Band gap, ionisation energy and surface energy of films that contain phosphorus

The band gap, ionisation energy and surface energy shown here were calculated for 7 films that contain phosphorus with VASP at the HSE06 level.

```
crystal             crystal structure    film  band gap (eV)  ionisation energy (eV)  surface energy (J/m²)
LaZnPO(100)                    P4/nmm  12.0 Å           1.95                    4.17                   0.93
Sr2ZnBiP(010)                  P2_1/m   6.7 Å           1.18                    4.07                   0.73
Al2Ga3SbP4(11-20)                 R3m   7.9 Å           1.55                    5.50                   0.70
Al3Ga3Sb2As3P(010)                 Cm   6.1 Å           0.94                    5.61                   0.70
Al4Sb2AsP(010)                     Cm   4.1 Å           2.36                    5.87                   0.56
ZnP2(100)                      Pna2_1  18.4 Å           2.17                    5.39                   0.53
Ba2CuP2O8(001)                   C2/m  19.8 Å           3.56                    6.71                   0.32
```

No crystal in the table exceeds the ionisation energy of Ba2CuP2O8(001), 6.71 eV, and none falls below that of Sr2ZnBiP(010), 4.07 eV. Ionisation energy and surface energy mostly change in opposite directions, with higher ionisation energies going along with lower surface energies.

The trend does not always hold. Al3Ga3Sb2As3P(010) has a higher ionisation energy than ZnP2(100) (5.61 eV against 5.39 eV), yet its surface energy is higher: 0.70 J/m² compared with 0.53 J/m². The mean ionisation energy is 4.54 eV among the 3 crystals that contain zinc and 5.92 eV among the others.